**Results on longitudinal speed of sound, band gap and electronic permittivity for crystals of four elements**

For 7 crystals of four elements, longitudinal speed of sound, band gap and electronic permittivity were calculated with the unnamed plane-wave code at the PBE level, and the results are collected below. The column of mean atomic masses follows from each formula and needs no calculation.

```
crystal            longitudinal speed of sound (km/s)  band gap (eV)  electronic relative permittivity  mean atomic mass (u)
NaLi2Bi3S6 (C2/m)                                 3.7           1.45                             9.072                    71
BaSrTi2O6 (Fm-3m)                                 7.5           1.81                             6.503                    42
Zn4Si3GeN8 (P1)                                   7.6           2.59                             5.177                    33
NbCu3Se3S (R3m)                                   3.6           1.39                             7.105                    69
Cs2Rb3KBr6 (Cmmm)                                 2.4           3.98                             2.859                    87
CsRb3K2Br6 (Cmmm)                                 2.5           3.92                             2.836                    79
Mg2ZrTiS6 (R3)                                    6.1           1.10                             9.805                    38
```

As a rule, a higher longitudinal speed of sound goes along with a lower mean atomic mass in this table. The trend does not hold for NaLi2Bi3S6 and NbCu3Se3S. Although NaLi2Bi3S6 has the higher longitudinal speed of sound (3.7 km/s against 3.6 km/s), its mean atomic mass is higher: 71 u against 69 u.